Here are 11 crystals of three elements with their minimum direct gaps. These values come from PBE calculations run in ABINIT. The mean atomic mass isn't a calculated result. It follows directly from the chemical formula.

```
crystal   structure  mean atomic mass (u)  minimum direct gap (eV)
La2I3Br3        P-6                   112                     2.56
HfTi2O6        C222                    41                     3.86
LuInO3          R32                    68                     2.32
AlGa2N3          Cc                    35                     2.30
SrMoO4       I4_1/a                    41                     3.70
YIn2N3         Immm                    60                     0.46
LuYO3           R32                    62                     4.33
HfSiO4       I4_1/a                    45                     5.01
MgZnSe2      P6_3mc                    62                     1.56
YAlO3          C2/m                    33                     4.18
MgZnO2           Cm                    30                     1.91
```

The minimum direct gap ranges from 0.46 eV for YIn2N3 up to 5.01 eV for HfSiO4. If you compare the minimum direct gap column with the mean atomic mass column, there is no clear pattern between them in this set. Although LuInO3 and AlGa2N3 nearly match in minimum direct gap (2.32 eV, 2.30 eV), their mean atomic mass values of 68 u and 35 u are clearly apart.